This table gives calculated maximum atomic spin moments of 11 crystals that contain lanthanum. The calculations were done with PW91 in SIESTA 5.4.2. Structure relaxation had been done beforehand with PBE. Mean atomic mass follows from the formula alone and is not a result of the calculations.

```
crystal             mean atomic mass (u)  max. spin moment of an atom (μB)
La2MnSiO6 (P-1)                    45.68                               4.4
LaLu2FeO6 (Amm2)                   64.07                               3.9
La2FeSiO6 (P-1)                    45.77                               3.5
La2TiFeO6 (P4/mmm)                 47.75                               3.2
La2CoRuO6 (P2_1/c)                 53.38                               2.5
La2CoO4 (I4/mmm)                   57.25                               1.8
La2NiSiO6 (P-1)                    46.06                               1.6
La2MnCoSi2 (P-4m2)                 74.64                               1.2
Ba2LaIrO6 (Fm-3m)                  70.18                               1.1
La2NiS4 (I4/mmm)                   66.39                               0.7
La2AlCo2As (P4mm)                  82.93                               0.6
```

In general, the mean atomic mass decreases as the maximum atomic spin moment increases, though not in every case. The trend does not always hold. LaLu2FeO6 has a larger maximum atomic spin moment than La2NiSiO6 (3.9 μB against 1.6 μB), yet its mean atomic mass is higher: 64.07 u compared with 46.06 u.